This table holds band gap, ionisation energy and electron affinity for 8 single layers. The values come from PBE0@PBE calculations in GPAW. Geometries were relaxed with PBE in a preceding step.

| crystal | band gap (eV) | ionisation energy (eV) | electron affinity (eV) |
|---|---|---|---|
| GaN | 4.2 | 6.59 | 2.4 |
| AuI | 3.7 | 5.98 | 2.3 |
| Al2GaSe2S | 3.5 | 6.80 | 3.3 |
| ZnO | 3.2 | 6.15 | 3.0 |
| Zr2HfS6 | 2.9 | 7.34 | 4.4 |
| GaTe | 2.7 | 6.02 | 3.3 |
| TlTeCl | 2.3 | 7.40 | 5.1 |
| Bi4Te2Se3S | 1.9 | 6.35 | 4.5 |

The largest band gap belongs to GaN, the smallest to Bi4Te2Se3S. As a rule, a larger band gap goes with a smaller electron affinity in this table. GaN runs against this: its band gap is larger than that of AuI (4.2 eV against 3.7 eV), but its electron affinity is larger (2.4 eV against 2.3 eV).